Listed here are 10 crystals of space group Pmm2 that contain nitrogen together with their density and lattice parameter c. The calculations used r2SCAN+SOC as implemented in the unnamed plane-wave code.

| crystal | density (g/cm³) | c (Å) |
|---|---|---|
| Ta2NbVN4 | 11.341 | 5.0171 |
| Al2In2P3N | 4.063 | 5.3500 |
| HfNbN2 | 10.952 | 5.2217 |
| TaVN2 | 11.110 | 4.8995 |
| HfTa2NbN4 | 12.961 | 5.1491 |
| Nb3VN4 | 7.883 | 5.0619 |
| TaNbN2 | 11.589 | 5.1009 |
| TiNb3N4 | 7.657 | 5.1326 |
| TaWCN | 15.304 | 5.0702 |
| TiNbN2 | 6.807 | 5.0701 |

In this table, lattice parameter c and density show no clear relation. For the 5 entries that contain tantalum, the mean density comes to 12.461 g/cm³, while the rest come to 7.472 g/cm³.